# Calculated elastic constant C11, electronic permittivity, Poisson's ratio and lattice thermal conductivity at 300 K of crystals of space group P3m1

Calculations with PBEsol in the unnamed code were carried out for 6 crystals of space group P3m1, and the resulting elastic constant C11, electronic permittivity, Poisson's ratio and lattice thermal conductivity at 300 K are tabulated below.

```
crystal	C11 (GPa)	electronic relative permittivity	Poisson's ratio	lattice thermal conductivity at 300 K (W/(m K))
Mg3Zn3Se2S4	95.1	5.4	0.342	9.94
MgZn3Se4	93.6	6.7	0.328	11.26
Zn5CdSe2S4	108.8	6.6	0.322	9.10
Al5InP6	143.2	8.7	0.286	32.10
Mg2ZnCdS4	89.2	5.1	0.358	8.43
Zn3CdSeS3	105.7	6.5	0.326	10.53
```

The electronic permittivity ranges from 5.1 for Mg2ZnCdS4 to 8.7 for Al5InP6. A tendency can be seen in the table: where the lattice thermal conductivity at 300 K is higher, the electronic permittivity is usually higher too.

An exception to this is found in Mg3Zn3Se2S4 and Zn5CdSe2S4. The lattice thermal conductivity at 300 K of Mg3Zn3Se2S4 is higher (9.94 W/(m K) against 9.10 W/(m K)), yet its electronic permittivity is lower, at 5.4 compared with 6.6. Averaged over the 3 crystals that contain magnesium, the electronic permittivity comes to 5.7, against 7.3 for the crystals that do not.